Below are the elastic constant C44, minimum direct gap and elastic constant C12 of 6 crystals that contain oxygen, all calculated with PBE using VASP 6.6.1.

```
crystal    structure  C44 (GPa)  minimum direct gap (eV)  C12 (GPa)
LiYSO           P3m1       15.9                      2.6      86.39
AlAsO3           R3m       23.9                      4.5     107.15
ZrGeO4         I-4m2       41.9                      3.1      91.96
MgGeSn2O6         R3       43.9                      2.1     129.96
CaTiSeO2        P3m1       59.3                      1.4      92.02
Hf8O13           R-3       87.4                      1.0     113.15
```

The minimum direct gap and the elastic constant C44 tend to move in opposite directions in this set. An exception to this is AlAsO3. Its minimum direct gap (4.5 eV) is larger than that of LiYSO (2.6 eV), yet its elastic constant C44 (23.9 GPa) is higher than the 15.9 GPa of LiYSO.